**Lattice parameter a and net spin moment per atom across crystals with the zinc-blende structure**

For 13 crystals with the zinc-blende structure we calculated the lattice parameter a and net spin moment per atom with PBE in VASP, and the results are gathered in the table below. The mean atomic mass is included for reference and is fixed by the formula, not by any calculation.

```
crystal,a (Å),net moment per atom (μB),mean atomic mass (u)
VN,4.447,0.384,32.5
MoP,5.418,0.463,63.5
FeSi,5.175,0.548,42.0
FeGe,5.422,0.931,64.2
TmSb,7.023,1.000,145.3
TiTe,6.377,1.000,87.7
CrSi,5.471,1.012,40.0
CrP,5.298,1.172,41.5
MnSi,5.418,1.276,41.5
ErAs,6.482,1.497,121.1
CrSb,6.129,1.500,86.9
NdO,5.440,1.989,80.1
CrSe,5.809,2.000,65.5
```

The lattice parameter a ranges from 4.447 Å for VN up to 7.023 Å for TmSb. The lattice parameter a and the mean atomic mass broadly move together here, with a larger lattice parameter a typically paired with a higher mean atomic mass. CrSi and MoP break the pattern: CrSi has the larger lattice parameter a of the two (5.471 Å versus 5.418 Å), and still its mean atomic mass (40.0 u) is lower than that of MoP (63.5 u).